A table of crystals of three elements: volume per atom and formation energy

Using MACE-MPA-0 in MACE 0.3.16, we calculated the volume per atom and formation energy of 7 crystals of three elements, and the results are collected in the table below. The mean atomic mass in the table is not a calculated result, but follows directly from each formula.

```
crystal   structure  volume per atom (Å³)  mean atomic mass (u)  formation energy (eV/atom)
HfTi2O6      I4/mmm                 9.907                    41                      -3.157
CoNiSi2      Pmn2_1                11.811                    43                      -0.537
ZrSn3O8        Immm                12.827                    48                      -2.207
TaAsO4         Pnna                13.915                    53                      -2.300
Ga2HgS4         I-4                23.899                    67                      -0.553
Rb3AuGe4       Pmmn                33.957                    93                      -0.257
CoWMo2         C2/m                14.687                   109                       0.179
```

A higher mean atomic mass tends to go with a larger volume per atom in this table. The trend is not without exceptions. The mean atomic mass of CoWMo2 is higher than that of Ga2HgS4, 109 u compared with 67 u, but the volume per atom of CoWMo2 is smaller: 14.687 Å³ against 23.899 Å³. If the table is split in two, the 3 crystals that contain oxygen average 12.216 Å³ in volume per atom, while the remaining ones average 21.088 Å³.